The density of states near the Fermi level and Fermi velocity of crystals of two elements

Using SIESTA, the density of states near the Fermi level and Fermi velocity of 6 crystals of two elements were calculated with WC. The results are set out in the table below. Before these calculations, the structures were relaxed with LDA. The mean atomic mass needs no calculation of this kind, since it follows from the formula alone.

```
crystal   structure  DOS within 0.2 eV of the Fermi level (states/eV per atom)  mean Fermi velocity (×10⁵ m/s)  mean atomic mass (u)
TiN       rock salt                                                      0.390                           7.508                 30.94
FeNi3    Cu3Au type                                                      0.696                           3.148                 57.98
CuSn      NiAs type                                                      0.315                          11.907                 91.13
HfN       rock salt                                                      0.291                          11.346                 96.25
WMo            R-3m                                                      0.765                           6.988                139.90
WMo            Cmmm                                                      0.520                           8.237                139.90
```

The highest density of states near the Fermi level in the table belongs to WMo (R-3m), at 0.765 states/eV per atom, and the lowest to HfN, at 0.291 states/eV per atom. As a rule, though not always, the crystals whose density of states near the Fermi level is higher are those whose Fermi velocity is lower. An exception is CuSn: its density of states near the Fermi level is higher than that of HfN (0.315 states/eV per atom against 0.291 states/eV per atom), yet its Fermi velocity is higher (11.907 ×10⁵ m/s against 11.346 ×10⁵ m/s).